We calculated the band gaps of 10 crystals that contain selenium with LDA. The calculations were run in FLEUR. The results are in the table. The relaxation of the structures was done beforehand, with r2SCAN. The mean atomic mass follows from the formula alone. It is not a result of the calculations.

```json
[
  {"crystal": "Mg2TeSe", "structure": "P-4m2", "mean atomic mass (u)": 63.80, "band gap (eV)": 1.8},
  {"crystal": "WSe3", "structure": "ReO3 type", "mean atomic mass (u)": 105.19, "band gap (eV)": 0.0},
  {"crystal": "CdPb3Se4", "structure": "Pm-3m", "mean atomic mass (u)": 131.24, "band gap (eV)": 0.0},
  {"crystal": "InCuSeS", "structure": "Pmm2", "mean atomic mass (u)": 72.35, "band gap (eV)": 0.0},
  {"crystal": "CdSe", "structure": "wurtzite", "mean atomic mass (u)": 95.69, "band gap (eV)": 0.3},
  {"crystal": "CdPbSe2", "structure": "P4/mmm", "mean atomic mass (u)": 119.39, "band gap (eV)": 0.0},
  {"crystal": "BeSe", "structure": "wurtzite", "mean atomic mass (u)": 43.99, "band gap (eV)": 3.1},
  {"crystal": "K2SeBr6", "structure": "Fm-3m", "mean atomic mass (u)": 70.73, "band gap (eV)": 1.5},
  {"crystal": "Cd5Te3Se2", "structure": "C2/m", "mean atomic mass (u)": 110.28, "band gap (eV)": 0.0},
  {"crystal": "Mg2Cd4Se3S3", "structure": "P3m1", "mean atomic mass (u)": 69.28, "band gap (eV)": 0.8}
]
```

There is a trend in the table. Crystals with a larger band gap tend to have a lower mean atomic mass. CdSe does not fit the trend when compared with InCuSeS. It has the larger band gap of the two (0.3 eV and 0.0 eV). However, its mean atomic mass is higher (95.69 u and 72.35 u). Of the crystals in the table, 5 contain cadmium. On average, their band gap is 0.2 eV. For the remaining ones it is 1.3 eV.